Calculated mean nearest-neighbour distance, density and band gap for crystals that contain hafnium

The mean nearest-neighbour distance, density and band gap in this table come from r2SCAN+rVV10 calculations in the unnamed code and cover 11 crystals that contain hafnium. Mean atomic masses are not from the calculations but from the formulas.

```
crystal     structure  mean nearest-neighbour distance (Å)  density (g/cm³)  band gap (eV)  mean atomic mass (u)
HfSiO4         P6_3mc                                 1.67            3.273          5.186                 45.10
HfSnO4           Cmmm                                 2.07            8.146          3.075                 60.20
Hf2GeN2O3      Cmc2_1                                 1.97            8.040          2.478                 63.20
HfO2         P4_2/mnm                                 2.08            9.335          4.529                 70.16
HfO2           rutile                                 2.08            9.335          4.529                 70.16
Hf3N2O3          Cmcm                                 2.08            9.160          3.731                 76.44
HfPb3O8          Immm                                 2.11            9.478          0.481                 77.34
Hf2CS2         I4/mmm                                 2.37            7.056          0.000                 86.62
Hf2Pb2N3F3       Pmmm                                 2.24            9.884          0.000                 87.04
HfWSe4           P3m1                                 2.60            8.136          0.000                113.04
HfPd3            R-3m                                 2.78           13.246          0.000                124.44
```

Hf3N2O3 and HfPb3O8 are close in mean atomic mass, at 76.44 u and 77.34 u, yet their band gaps are 3.731 eV and 0.481 eV. Where the mean atomic mass is higher, the band gap is usually smaller.

One case against the trend: for HfO2 (P4_2/mnm) the mean atomic mass is 70.16 u and the band gap is 4.529 eV, for HfSnO4 the mean atomic mass is 60.20 u and the band gap is 3.075 eV. The higher mean atomic mass here comes with the larger band gap. The 7 crystals that contain oxygen have a mean band gap of 3.430 eV. The others average 0.000 eV.